I calculated the change in volume per atom and density of states near the Fermi level for 16 indium-doped crystals with PBE, using the unnamed plane-wave code, and list the results below.

| crystal | crystal structure | defect | change in volume (%) | DOS within 0.4 eV of the Fermi level (states/eV per atom) |
|---|---|---|---|---|
| ScHf3Al12 | P4mm | In-doped, cell of 32 atoms | 1.276 | 0.289 |
| CaMgHf2P4 | P4/mmm | In-doped, cell of 64 atoms | 0.422 | 0.246 |
| CuPdSi2Ge2 | R3m | In-doped, cell of 24 atoms | 2.258 | 0.352 |
| LaNi2SiSn | I4mm | In-doped, cell of 25 atoms | 2.799 | 0.684 |
| TiSi | Pnma | In-doped, cell of 32 atoms | 2.368 | 0.456 |
| Si8GeC7 | Pm | In-doped, cell of 32 atoms | 2.817 | 0.016 |
| LaIrGe3 | I4mm | In-doped, cell of 25 atoms | 1.591 | 0.341 |
| AlCu | WC type | In-doped, cell of 36 atoms | 3.434 | 0.328 |
| K2RuMoO6 | P4/mmm | In-doped, cell of 40 atoms | 4.342 | 0.371 |
| LiRh2Si2 | P4/mbm | In-doped, cell of 30 atoms | 2.560 | 0.266 |
| Pt3IrSi4 | Pm | In-doped, cell of 32 atoms | 1.854 | 0.234 |
| CdGeAs2 | Amm2 | In-doped, cell of 32 atoms | 0.895 | 0.294 |
| TiSi2 | Fddd | In-doped, +2.4% biaxial strain in the (001) plane, cell of 36 atoms | 0.851 | 0.400 |
| AuPtSn2 | P-3m1 | In-doped, cell of 36 atoms | -0.158 | 0.419 |
| Si9Sn5 | R3m | In-doped, cell of 42 atoms | -0.105 | 0.102 |
| TiNiSi2 | Pmmm | In-doped, cell of 32 atoms | 2.797 | 0.542 |

Of all entries, In-doped K2RuMoO6 shows the largest change in volume per atom (4.342 %) and In-doped AuPtSn2 the smallest (-0.158 %). The change in volume per atom and the density of states near the Fermi level do not follow each other in any clear way here. Taking only the 3 crystals that contain tin, the mean change in volume per atom is 0.845 %, compared with 2.113 % for all other entries.